## Debye temperature, elastic constant C12, mean nearest-neighbour distance and entropy at 298 K for a set of crystals of three elements

Here are 11 crystals of three elements with their Debye temperature, elastic constant C12, mean nearest-neighbour distance and entropy at 298 K, all calculated with PET-OMAD-S in UPET 0.3.1.

| crystal | structure | elastic Debye temperature (K) | C12 (GPa) | mean nearest-neighbour distance (Å) | entropy at 298 K (J/(K·mol of atoms)) |
|---|---|---|---|---|---|
| TiAlN2 | I-42d | 671.08 | 164.07 | 1.92 | 14.1 |
| HfSiO4 | I4_1/amd | 591.32 | 63.47 | 1.71 | 15.4 |
| GaB2P3 | P3m1 | 570.71 | 61.71 | 2.02 | 16.3 |
| SiSn3C4 | P-43m | 510.22 | 107.88 | 2.02 | 17.8 |
| ZrHf2C3 | P-3m1 | 537.69 | 112.37 | 2.31 | 19.6 |
| Ga2PN | P3m1 | 447.04 | 68.32 | 2.06 | 22.9 |
| AlGaCo2 | Heusler | 497.20 | 149.22 | 2.45 | 24.9 |
| LiMgAs | half-Heusler | 410.70 | 30.13 | 2.66 | 27.2 |
| InAlSb2 | R3m | 232.63 | 29.56 | 2.70 | 38.1 |
| LiTlGe | half-Heusler | 203.72 | 31.06 | 2.78 | 39.6 |
| CdSnAs2 | I-42d | 228.50 | 43.71 | 2.63 | 39.9 |

As a rule, though not a strict one, a crystal with a higher Debye temperature also has a higher elastic constant C12. Compare HfSiO4 with AlGaCo2. The Debye temperature is 591.32 K for HfSiO4 and 497.20 K for AlGaCo2. The elastic constant C12 is 63.47 GPa and 149.22 GPa. So HfSiO4 has the higher Debye temperature and yet the lower elastic constant C12. InAlSb2 has the lowest elastic constant C12, 29.56 GPa, and TiAlN2 the highest, 164.07 GPa. Of the crystals in the table, 3 contain aluminium. Their mean elastic constant C12 is 114.28 GPa, against 64.83 GPa for the others.